Point defects in crystals that contain aluminium: change in volume per atom and distance to the site's neighbours

14 point defects in crystals that contain aluminium, change in volume per atom and distance to the site's neighbours. All values calculated with PET-OMat-S in UPET 0.3.1.

```
crystal     crystal structure                                                               defect  change in volume (%)  mean distance to neighbours (Å)
TiAlCoPt                 Pmmm                                                               25% Sc                   2.0                            2.783
Al2GaN3                  P3m1                                                             8.33% Mg                   1.4                            2.064
Al2AsP                    R3m                                           Cd-doped, cell of 32 atoms                   1.4                            2.593
Al2CoRu               Heusler                                           Mo-doped, cell of 32 atoms                   1.1                            2.626
ScAl2InN4                 R3m                                            C-doped, cell of 32 atoms                   0.8                            2.192
Al2PN                     R3m                                                               25% Ge                   0.5                            2.393
Cr3AlFe3As              P-6m2                                                             11.1% Mn                   0.3                            2.597
Al3FeCo4                Im-3m                                           Cr-doped, cell of 32 atoms                   0.1                            2.471
Al3In                    R-3m                    11.1% Sn, −1.5% biaxial strain in the (111) plane                   0.0                            3.009
AlFeCo2               Heusler                                           Zn-doped, cell of 32 atoms                  -0.1                            2.480
Al2Ga2As3P              P-4m2  Si-doped, +0.5% biaxial strain in the (001) plane, cell of 32 atoms                  -0.3                            2.416
Li9Al4                   C2/m                                           Zn-doped, cell of 26 atoms                  -0.4                            2.931
Li3Al2                   R-3m                                           Si-doped, cell of 35 atoms                  -1.1                            2.902
Al2GaInN4               P-42m                                           Ge-doped, cell of 32 atoms                  -2.3                            1.911
```

Of the crystals listed, TiAlCoPt with 25% Sc has the largest change in volume per atom and Ge-doped Al2GaInN4 the smallest. In this table, distance to the site's neighbours does not follow change in volume per atom in any clear way.